The table below lists 13 point defects in crystals that contain zinc. For each crystal it gives the outward shift of the neighbours, maximum shift of a host atom and defect formation energy. All values were calculated with SevenNet-l3i5 in SevenNet.

| crystal | crystal structure | defect | mean outward shift of neighbours (Å) | max. shift of a host atom (Å) | defect formation energy (eV) |
|---|---|---|---|---|---|
| ZnS | zinc blende | S vacancy, cell of 31 atoms | -0.30 | 0.58 | 2.4 |
| ZnGaTlO4 | R3m | O vacancy (next to 1 Ga), cell of 27 atoms | 0.28 | 0.40 | 2.5 |
| MgZnCd4Se6 | Cm | Cd vacancy (site 4 of 4), cell of 35 atoms | -0.25 | 0.33 | 2.7 |
| MgZnCd2O4 | P3m1 | Cd-on-Mg antisite, cell of 32 atoms | 0.17 | 0.19 | 3.1 |
| Zn2SeS | P-4m2 | Zn vacancy, cell of 31 atoms | -0.14 | 0.26 | 3.2 |
| Zn2Cd3SeS4 | R3m | S vacancy (site 3 of 4), cell of 29 atoms | 0.15 | 0.79 | 3.2 |
| Zn2SiGeN4 | Pc | N vacancy (site 2 of 4), cell of 31 atoms | -0.07 | 0.32 | 3.5 |
| MgZnO2 | R-3m | Zn vacancy, −3% biaxial strain in the (0001) plane, cell of 27 atoms | 0.10 | 0.10 | 3.8 |
| Zn4S3O | P-43m | O vacancy, cell of 31 atoms | -0.01 | 0.84 | 4.4 |
| MgZn2CdO4 | P3m1 | O vacancy (next to 1 Mg and 3 Zn), cell of 31 atoms | -0.07 | 0.12 | 4.6 |
| Mg2ZnO3 | Immm | O vacancy (site 2 of 2), cell of 29 atoms | -0.06 | 0.30 | 5.6 |
| MgZnF4 | Cmmm | Mg vacancy, −2% biaxial strain in the (001) plane, cell of 23 atoms | 0.16 | 0.19 | 12.0 |
| Zn2SiO4 | I-42d | Si vacancy, cell of 27 atoms | 0.14 | 0.17 | 14.2 |

Sorting the crystals by outward shift of the neighbours does not sort them by defect formation energy. No clear link between the two appears here. Which crystal has the largest outward shift of the neighbours? The answer is the O vacancy in ZnGaTlO4, with 0.28 Å. The smallest outward shift of the neighbours is found for the S vacancy in ZnS, with -0.30 Å. Each defect is neutral. Any atom that is added or removed is exchanged with its pure element.